**Computed values of volume per atom and formation energy: crystals of space group P6_3mc that contain germanium**

Listed below are 9 crystals of space group P6_3mc that contain germanium with their volume per atom and formation energy, as obtained from SevenNet-l3i5 calculations in SevenNet. Unlike the other quantities, the mean atomic mass requires no calculation beyond the formula.

```json
[
  {"crystal": "LaAuGe", "mean atomic mass (u)": 136.2, "volume per atom (Å³)": 24.20, "formation energy (eV/atom)": -0.89},
  {"crystal": "ScAuGe", "mean atomic mass (u)": 104.9, "volume per atom (Å³)": 19.10, "formation energy (eV/atom)": -0.73},
  {"crystal": "Ge3Sn", "mean atomic mass (u)": 84.1, "volume per atom (Å³)": 26.44, "formation energy (eV/atom)": 0.03},
  {"crystal": "ScCdGe", "mean atomic mass (u)": 76.7, "volume per atom (Å³)": 20.47, "formation energy (eV/atom)": -0.38},
  {"crystal": "SiGe3", "mean atomic mass (u)": 61.5, "volume per atom (Å³)": 22.84, "formation energy (eV/atom)": 0.02},
  {"crystal": "CaCdGeP2", "mean atomic mass (u)": 57.4, "volume per atom (Å³)": 23.86, "formation energy (eV/atom)": -0.43},
  {"crystal": "SiGe6O8", "mean atomic mass (u)": 39.5, "volume per atom (Å³)": 17.07, "formation energy (eV/atom)": -1.47},
  {"crystal": "Mg2Ge3O8", "mean atomic mass (u)": 30.3, "volume per atom (Å³)": 10.69, "formation energy (eV/atom)": -1.98},
  {"crystal": "SiGeO4", "mean atomic mass (u)": 27.5, "volume per atom (Å³)": 19.15, "formation energy (eV/atom)": -2.14}
]
```

Across the table, the volume per atom ranges from 10.69 Å³ for Mg2Ge3O8 to 26.44 Å³ for Ge3Sn. The table shows a tendency for the formation energy to be higher in crystals whose volume per atom is larger. An exception is LaAuGe: its volume per atom is larger than that of ScCdGe (24.20 Å³ against 20.47 Å³), but its formation energy is lower (−0.89 eV/atom against −0.38 eV/atom). Volume per atom: 19.15 Å³ (SiGeO4) against 17.07 Å³ (SiGe6O8). Formation energy: −2.14 eV/atom (SiGeO4) against −1.47 eV/atom (SiGe6O8). Here too the volume per atom of SiGeO4 is larger and its formation energy is lower, contrary to the tendency. ScAuGe and SiGeO4 have nearly the same volume per atom (19.10 Å³ and 19.15 Å³), but their formation energy differs clearly: −0.73 eV/atom and −2.14 eV/atom. Mean volume per atom: 15.64 Å³ for the 3 crystals that contain oxygen, 22.82 Å³ for the rest.